The volume per atom and band gap given here for 12 crystals of three elements were calculated, with LDA+U as the method and GPAW 26.7.0 as the code. Unlike the other columns, the mean atomic mass is simply worked out from the formula.

```
crystal                    volume per atom (Å³)  mean atomic mass (u)  band gap (eV)
NiH2O2 (P-3m1)                             7.05                  18.5           3.38
LiNiO2 (P4/mmm)                            7.40                  24.4           0.00
FeH2O2 (P-3m1)                             7.68                  18.0           1.72
LiCoO2 (R-3m)                              7.74                  24.5           2.49
LiCoO2 (P6_3mc)                            7.81                  24.5           2.49
LiTiO2 (P4/mmm)                            8.29                  21.7           0.00
LaAlO3 (cubic perovskite)                 10.53                  42.8           3.48
GaCuO2 (P6_3/mmc)                         10.79                  41.3           1.28
LaTiO3 (cubic perovskite)                 11.67                  47.0           0.00
CuScO2 (P6_3/mmc)                         12.13                  35.1           2.77
LaScO3 (cubic perovskite)                 12.66                  46.4           2.78
YVO4 (I4_1/amd)                           12.69                  34.0           3.20
```

We see no clear connection between the band gap and the volume per atom among these crystals.